**Calculated outward shift of the neighbours, density of states near the Fermi level and maximum shift of a host atom for point defects in crystals that contain silicon**

Each row gives outward shift of the neighbours, density of states near the Fermi level and maximum shift of a host atom for one of 8 point defects in crystals that contain silicon. The numbers were calculated with PBE, using the unnamed code.

\begin{tabular}{lrrrrr}
\hline
crystal & crystal structure & defect & mean outward shift of neighbours (Å) & DOS within 0.4 eV of the Fermi level (states/eV per atom) & max. shift of a host atom (Å) \\
\hline
Si2GeSnC2 & P3m1 & Si-on-Ge antisite (site 2 of 2), cell of 36 atoms & -0.04 & 0.11 & 0.04 \\
Co3NiSi8 & I4/mmm & Ni-on-Co antisite (site 1 of 2), cell of 24 atoms & 0.02 & 0.23 & 0.03 \\
Si3Ge3Sn2C2 & P1 & Si vacancy (site 2 of 3), cell of 29 atoms & 0.13 & 0.24 & 0.55 \\
Ni5Pt3Si8 & Pm & Ni vacancy (site 4 of 5), cell of 31 atoms & -0.06 & 0.30 & 0.25 \\
TiTaSi4 & F222 & Ta vacancy, cell of 35 atoms & -0.08 & 0.34 & 0.20 \\
V2Si3C5 & P3m1 & C-on-Si antisite (site 3 of 3), cell of 40 atoms & -0.20 & 0.39 & 0.23 \\
Ti2CoNiSi8 & Cmmm & Ti vacancy, cell of 23 atoms & -0.05 & 0.42 & 0.11 \\
Ta2SiGe & Imm2 & Ta vacancy, cell of 31 atoms & -0.08 & 0.49 & 0.25 \\
\hline
\end{tabular}

The Si vacancy in Si3Ge3Sn2C2 has the largest outward shift of the neighbours here (0.13 Å). The C-on-Si antisite in V2Si3C5 has the smallest (-0.20 Å). On the whole, the outward shift of the neighbours is smaller in crystals whose density of states near the Fermi level is higher.

Compare the Si vacancy in Si3Ge3Sn2C2 (density of states near the Fermi level 0.24 states/eV per atom, outward shift of the neighbours 0.13 Å) with the Si-on-Ge antisite in Si2GeSnC2 (density of states near the Fermi level 0.11 states/eV per atom, outward shift of the neighbours -0.04 Å). Here the crystal with the higher density of states near the Fermi level has the larger outward shift of the neighbours. The tendency also fails for the Ti vacancy in Ti2CoNiSi8 and the Ta vacancy in TiTaSi4. The Ti vacancy in Ti2CoNiSi8 has a higher density of states near the Fermi level than the Ta vacancy in TiTaSi4 (0.42 states/eV per atom vs. 0.34 states/eV per atom). Its outward shift of the neighbours, however, is larger than that of the Ta vacancy in TiTaSi4 (-0.05 Å vs. -0.08 Å).